Calculations with PET-OMat-S in UPET provided the shear modulus and Poisson's ratio of the 10 crystals that contain vanadium collected in the following table. It should be recognized that such calculations cannot determine whether every crystal listed can actually be prepared. Several are known only from theory.

| crystal | structure | shear modulus (GPa) | Poisson's ratio |
|---|---|---|---|
| VMo7C4 | P3m1 | 133.09 | 0.27 |
| VRe3P4 | Pmm2 | 105.79 | 0.30 |
| V2CrRh5 | Cm | 101.72 | 0.29 |
| V3MoC2 | P-3m1 | 96.50 | 0.31 |
| NbVIr2O8 | Cmm2 | 93.13 | 0.32 |
| ZrVCo4Si4 | C2/m | 82.01 | 0.30 |
| MgVAsP | P-3m1 | 38.23 | 0.31 |
| HfVS4 | Pc | 37.76 | 0.31 |
| NaVCuN2 | P-4m2 | 33.22 | 0.31 |
| V2MnCdO7 | C2 | 25.41 | 0.36 |

Among the crystals in the table, V2MnCdO7 has the highest Poisson's ratio, at 0.36, and VMo7C4 has the lowest Poisson's ratio, at 0.27. The table shows a tendency for the Poisson's ratio to decrease as the shear modulus increases, such that crystals with a higher shear modulus mostly have a lower Poisson's ratio. NbVIr2O8 and HfVS4 do not follow the tendency. The shear modulus is 93.13 GPa for NbVIr2O8 and 37.76 GPa for HfVS4, so higher for NbVIr2O8, while the Poisson's ratio of NbVIr2O8 (0.32) is higher than that of HfVS4 (0.31).